# Substitution energy, change in volume per atom and distance to the site's neighbours of phosphorus-doped crystals

We list 8 phosphorus-doped crystals in the table below. Each row shows the substitution energy, change in volume per atom and distance to the site's neighbours of one crystal. These values were computed with PBE in VASP.

\begin{tabular}{lrrrrr}
\hline
crystal & crystal structure & defect & substitution energy (eV) & change in volume (\%) & mean distance to neighbours (Å) \\
\hline
ZrHfAs2 & P-6m2 & P-doped, cell of 32 atoms & -0.26 & -0.52 & 2.74 \\
PdAs2 & Pa-3 & P-doped, cell of 24 atoms & 0.00 & -0.92 & 2.44 \\
LaSe & rock salt & P-doped, cell of 32 atoms & 0.43 & -0.15 & 2.96 \\
CdHgS2 & P3m1 & P-doped, cell of 36 atoms & 1.54 & -0.13 & 2.49 \\
SiC & P6\_3mc & P-doped, cell of 48 atoms & 1.80 & -0.46 & 1.84 \\
PbS & I4/mmm & P-doped, −0.5\% biaxial strain in the (001) plane, cell of 32 atoms & 1.80 & -0.31 & 2.93 \\
ZrHf2CN & R3m & P-doped, cell of 35 atoms & 2.01 & 2.52 & 2.46 \\
TiIrO4 & Pmmm & P-doped, cell of 24 atoms & 5.64 & 5.75 & 2.25 \\
\hline
\end{tabular}

- As a rule, a higher substitution energy goes with a larger change in volume per atom in this table.
- P-doped SiC and P-doped LaSe go against this tendency. The substitution energy of P-doped SiC is higher, at 1.80 eV against 0.43 eV. Yet its change in volume per atom is smaller, at -0.46 % against -0.15 %.
- The largest change in volume per atom belongs to P-doped TiIrO4. The smallest change in volume per atom belongs to P-doped PdAs2.

These defects are uncharged. Their energies refer to atoms exchanged with the pure elements.